Shear modulus and Poisson's ratio across crystals that contain nickel

We calculated the shear modulus and Poisson's ratio of 15 crystals that contain nickel with SevenNet-0, using SevenNet 0.13.0, and collected the results in the table below.

\begin{tabular}{lrrr}
\hline
crystal & structure & shear modulus (GPa) & Poisson's ratio \\
\hline
MnCoNi5Cu & Pmmm & 50.5 & 0.3472 \\
HfNiSi & half-Heusler & 45.0 & 0.3654 \\
CoNi2Pt & Pmmm & 69.7 & 0.3690 \\
MnFe2Ni3B6 & Amm2 & 61.1 & 0.3721 \\
Fe2Co2Ni3Pt & Pmm2 & 49.0 & 0.3763 \\
Ni3IrSi4 & Pm & 42.7 & 0.3874 \\
Ni3PtGe4 & Pmc2\_1 & 30.9 & 0.3924 \\
Ni2O3 & R-3c & 28.4 & 0.3999 \\
Ni2Pt12Ru & I4/m & 47.0 & 0.3999 \\
Al4Ni2RhRu & R-3m & 37.7 & 0.4024 \\
In2Ni3Ag & I4mm & 20.1 & 0.4131 \\
Ga2Ni2Sn & P4/mbm & 20.7 & 0.4185 \\
InNiCu & P3m1 & 17.1 & 0.4330 \\
NiAg4PdSn2 & Pm & 11.5 & 0.4416 \\
Al8NiCuIr2 & C222 & 12.1 & 0.4433 \\
\hline
\end{tabular}

Al8NiCuIr2 has the highest Poisson's ratio in the table, at 0.4433. MnCoNi5Cu has the lowest Poisson's ratio, at 0.3472. Where the shear modulus is higher, the Poisson's ratio is usually lower.

CoNi2Pt and MnCoNi5Cu run the other way. The shear modulus of CoNi2Pt, at 69.7 GPa, is higher than the 50.5 GPa of MnCoNi5Cu, yet the Poisson's ratio of CoNi2Pt is higher, at 0.3690 against 0.3472. MnFe2Ni3B6 and HfNiSi break the pattern too. With 61.1 GPa, MnFe2Ni3B6 has the higher shear modulus of the two, while HfNiSi has 45.0 GPa. Even so, MnFe2Ni3B6 has the higher Poisson's ratio: 0.3721, compared with 0.3654 for HfNiSi. In the table, 3 crystals contain cobalt. Their mean Poisson's ratio is 0.3642, compared with 0.4057 for the rest.